**Crystals of space group C2/m: density and mean nearest-neighbour distance**

We calculate the density and mean nearest-neighbour distance of 14 crystals of space group C2/m. We use PET-OMAD-S and run the calculations in UPET. The table below shows the results. The column of mean atomic mass needs no calculation. The formula determines it.

| crystal | mean atomic mass (u) | density (g/cm³) | mean nearest-neighbour distance (Å) |
|---|---|---|---|
| Ta10NbV | 162.78 | 15.61 | 2.77 |
| AgAu3Pd2 | 151.94 | 15.76 | 2.81 |
| AgAuPd6Sn4 | 118.18 | 11.64 | 2.71 |
| In3Au5O4 | 116.11 | 10.16 | 2.12 |
| Nb2Te3 | 113.72 | 7.94 | 2.78 |
| TaWSi2Ge2 | 94.37 | 10.71 | 2.68 |
| W3Si4Ge2 | 89.90 | 10.75 | 2.60 |
| Ta2NbC3 | 81.81 | 12.38 | 2.21 |
| ZrHfCN | 73.93 | 10.20 | 2.28 |
| Y9ScIn2N12 | 51.78 | 6.27 | 2.37 |
| TiMo3N4 | 48.97 | 8.38 | 2.13 |
| Cu2H | 42.70 | 8.46 | 1.88 |
| Mg5CdS6 | 35.52 | 3.31 | 2.58 |
| V2H | 34.30 | 6.13 | 1.78 |

The mean atomic mass and the mean nearest-neighbour distance tend to rise together. A higher mean atomic mass usually goes with a larger mean nearest-neighbour distance. An exception is In3Au5O4 against Mg5CdS6. Its mean atomic mass is higher (116.11 u against 35.52 u), yet its mean nearest-neighbour distance is smaller (2.12 Å against 2.58 Å).